Results for crystals of space group Cc: formation energy and Debye temperature

Using the unnamed code with PBEsol, I calculated the formation energy and Debye temperature of 18 crystals of space group Cc, and these are the values.

| crystal | formation energy (eV/atom) | elastic Debye temperature (K) |
|---|---|---|
| CuGe2As3 | -0.01 | 300.9 |
| Ga2InAsP2 | -0.30 | 345.0 |
| InCuSeS | -0.46 | 254.3 |
| SiSnN2O | -0.98 | 452.1 |
| CdPbAsP | 0.09 | 202.9 |
| Sc4Ga2Ge3O15 | -2.55 | 540.8 |
| CdAg2SnTe3S | -0.19 | 163.5 |
| AlGaTeS2 | -0.72 | 256.1 |
| In2TeS2 | -0.43 | 178.9 |
| CdSnAsP | -0.09 | 250.1 |
| TiGeP2O | -0.72 | 261.2 |
| NaH3SO5 | -1.46 | 366.8 |
| NaH3SeO5 | -1.12 | 307.7 |
| In3AsP2 | -0.20 | 273.4 |
| HfSiN2O | -1.88 | 414.3 |
| BeCd2Se3 | -0.62 | 239.2 |
| ZnBeCdTe3 | -0.36 | 222.8 |
| ZrSiN2O | -1.85 | 493.3 |

- The highest Debye temperature I found is that of Sc4Ga2Ge3O15 (540.8 K). The lowest Debye temperature is that of CdAg2SnTe3S (163.5 K).
- As a tendency, the crystals whose formation energy is higher have a lower Debye temperature.
- An exception to this tendency: CuGe2As3 has a formation energy of -0.01 eV/atom, above the -0.43 eV/atom of In2TeS2, but its Debye temperature (300.9 K) is higher than that of In2TeS2 (178.9 K).
- The mean Debye temperature is 453.2 K for the 3 crystals that contain silicon and 277.6 K for the remaining ones.